Each row holds one of 9 crystals that contain barium. The columns give longitudinal speed of sound, volume per atom and transverse speed of sound. The values come from calculations with r2SCAN+D3(BJ)-ATM in the unnamed plane-wave code.

| crystal | longitudinal speed of sound (km/s) | volume per atom (Å³) | transverse speed of sound (km/s) |
|---|---|---|---|
| KBa4P3O (I4/mcm) | 3.8 | 29.12 | 2.18 |
| Ba2AlSbO6 (P4/mmm) | 6.8 | 12.75 | 4.09 |
| BaLi2GeSe4 (I-42m) | 3.8 | 25.40 | 2.13 |
| KBa4Bi3O (I4/mcm) | 2.9 | 37.68 | 1.72 |
| Ba2NbAlO6 (P4/mmm) | 7.2 | 12.79 | 4.25 |
| BaAg2GeSe4 (I222) | 3.2 | 26.53 | 1.66 |
| Ba2TaAlO6 (P4/mmm) | 6.7 | 12.78 | 3.98 |
| KBa4Sb3O (I4/mcm) | 3.3 | 36.07 | 1.96 |
| BaLiAgGeSe4 (I-4) | 3.5 | 25.85 | 1.87 |

Of the crystals in the table, KBa4Bi3O has the largest volume per atom, at 37.68 Å³. The smallest volume per atom belongs to Ba2AlSbO6, at 12.75 Å³. The longitudinal speed of sound and the volume per atom tend to move in opposite directions in this table.

The tendency fails for KBa4P3O and BaLiAgGeSe4. The longitudinal speed of sound is 3.8 km/s for KBa4P3O and 3.5 km/s for BaLiAgGeSe4. The volume per atom is 29.12 Å³ for KBa4P3O and 25.85 Å³ for BaLiAgGeSe4, so that of KBa4P3O is larger. The 3 crystals that contain aluminium have a mean volume per atom of 12.77 Å³. For the others the mean is 30.11 Å³.